We now look at 9 crystals that contain sulfur. Their band gap, static permittivity and mean nearest-neighbour distance, as given below, come from r2SCAN calculations carried out in the unnamed plane-wave code.

| crystal | structure | band gap (eV) | static relative permittivity | mean nearest-neighbour distance (Å) |
|---|---|---|---|---|
| ZnCd3S4 | P-43m | 1.74 | 9.1 | 2.4248 |
| GaAg2BSeS3 | P1 | 1.91 | 9.9 | 2.1540 |
| AlAgSiS4 | I-4 | 3.36 | 7.4 | 2.2121 |
| YAuS2 | R-3m | 2.14 | 9.7 | 2.3992 |
| Li3TaSe3S | R3m | 3.05 | 4.0 | 2.4009 |
| RbInS2 | I4/mcm | 2.72 | 7.7 | 2.7256 |
| Zn2AlAgSeS3 | Cm | 2.22 | 8.5 | 2.3299 |
| MgZn3Se2S2 | C2 | 2.53 | 8.4 | 2.3835 |
| Zn4SeS3 | P-43m | 2.40 | 8.8 | 2.3540 |

There is a general tendency for the static permittivity to be lower in crystals whose band gap is larger. Not every pair follows this. Although GaAg2BSeS3 has a larger band gap than ZnCd3S4 (1.91 eV against 1.74 eV), its static permittivity is higher (9.9 against 9.1). For the static permittivity, the two extremes are GaAg2BSeS3, at 9.9, and Li3TaSe3S, at 4.0.